**Films that contain sulfur and their calculated ionisation energy, band gap, surface energy and electron affinity**

I ran PBE+D3(BJ) calculations in CP2K 2026.2 for 6 films that contain sulfur, and the table gives the resulting ionisation energy, band gap, surface energy and electron affinity.

\begin{tabular}{lrrrrrr}
\hline
crystal & crystal structure & film & ionisation energy (eV) & band gap (eV) & surface energy (J/m²) & electron affinity (eV) \\
\hline
SrS(001) & rock salt & 14.9 Å & 4.5 & 2.85 & 0.59 & 1.693 \\
Zn3SO2(100) & Imm2 & 3.5 Å & 6.2 & 2.62 & 0.68 & 3.606 \\
CdS(10-10) & wurtzite & 3.6 Å & 5.8 & 2.05 & 0.43 & 3.727 \\
CsGaS2(100) & C2/c & 10.7 Å & 4.9 & 2.43 & 0.32 & 2.461 \\
AlAgSeS(010) & Cc & 8.3 Å & 5.8 & 1.86 & 0.61 & 3.978 \\
ZnCdSeS(11-20) & R3m & 6.1 Å & 5.8 & 1.82 & 0.57 & 3.970 \\
\hline
\end{tabular}

On the whole, the band gap runs against the electron affinity: where the electron affinity is larger, the band gap is usually smaller. Compare Zn3SO2(100) with CsGaS2(100). The electron affinity is 3.606 eV for Zn3SO2(100) and 2.461 eV for CsGaS2(100), so it is larger for Zn3SO2(100), yet the band gap of Zn3SO2(100), 2.62 eV, is larger than the 2.43 eV of CsGaS2(100). Of the crystals listed, SrS(001) has the largest band gap, at 2.85 eV, while ZnCdSeS(11-20) has the smallest, at 1.82 eV.